Computed density, Poisson's ratio and shear modulus for crystals of three elements

All entries in the table come from HSE06 calculations in the unnamed code and give the density, Poisson's ratio and shear modulus of 11 crystals of three elements.

```
crystal              density (g/cm³)  Poisson's ratio  shear modulus (GPa)
SbNO (I2_12_12_1)              4.088            0.269                13.67
CdPb3Se4 (Pm-3m)               7.817            0.272                28.37
MgHgO2 (R-3m)                  7.941            0.364                30.71
Y3Zn2Au (P4/mmm)               7.133            0.271                37.51
Y3MgN (Pm-3m)                  4.358            0.238                48.52
Ti3Co4Pt (R-3m)                9.566            0.338                81.00
Hf3VCo4 (Im-3m)               11.026            0.234                89.32
HfV3Co4 (Im-3m)                8.762            0.242                99.28
GaIn4N5 (R-3m)                 8.397            0.285               100.21
Ta2Al3Rh (P6_3/mmc)            9.961            0.248               115.78
TaCrN (P4/nmm)                12.552            0.243               206.38
```

The shear modulus is usually higher where the density is higher. CdPb3Se4 runs against this trend: its density is higher than that of Y3MgN (7.817 g/cm³ against 4.358 g/cm³), yet its shear modulus is lower (28.37 GPa against 48.52 GPa). The highest density in the table belongs to TaCrN (12.552 g/cm³), the lowest density to SbNO (4.088 g/cm³).